# A table of films with (11-20) faces with their electron affinity, ionisation energy and band gap

We start from a table of 11 films with (11-20) faces. The columns give the electron affinity, ionisation energy and band gap, which were obtained from rSCAN calculations run in GPAW. The atomic positions and cell shapes were taken from a relaxation with PBEsol.

```
crystal               crystal structure                    film  electron affinity (eV)  ionisation energy (eV)  band gap (eV)
CsNbF6(11-20)                       R-3                  12.0 Å                     4.1                    10.0          5.953
GaP(11-20)                     wurtzite                   9.6 Å                     3.9                     5.8          1.879
InN(11-20)                     wurtzite                   5.3 Å                     4.9                     5.5          0.612
InCuTeS(11-20)                      R3m                   4.2 Å                     3.9                     5.3          1.351
Si2Ge(11-20)                       P3m1         7.8 Å, H-capped                     3.4                     4.8          1.453
SiGe(11-20)                        R-3m         7.9 Å, H-capped                     3.3                     4.8          1.440
Ge(11-20)                      P6_3/mmc        10.0 Å, H-capped                     3.4                     4.7          1.330
Zn5Si5Te2C5S3(11-20)                  –  8 Å, Te at the surface                     3.9                     4.7          0.811
CuH(11-20)                     wurtzite                   7.1 Å                     3.7                     4.7          0.983
VInC2(11-20)                        R3m                  10.2 Å                     3.9                     4.3          0.418
AlWN2(11-20)                       P3m1                   5.9 Å                     3.5                     3.9          0.450
```

Of all the crystals listed, CsNbF6(11-20) has the largest band gap, 5.953 eV, while VInC2(11-20) has the smallest, 0.418 eV. Now compare ionisation energy with band gap. On the whole, the crystals with a higher ionisation energy are also the ones whose band gap is larger. Compare InN(11-20) and Ge(11-20). InN(11-20) has the higher ionisation energy, 5.5 eV against 4.7 eV. But its band gap, 0.612 eV, is smaller than the 1.330 eV of Ge(11-20).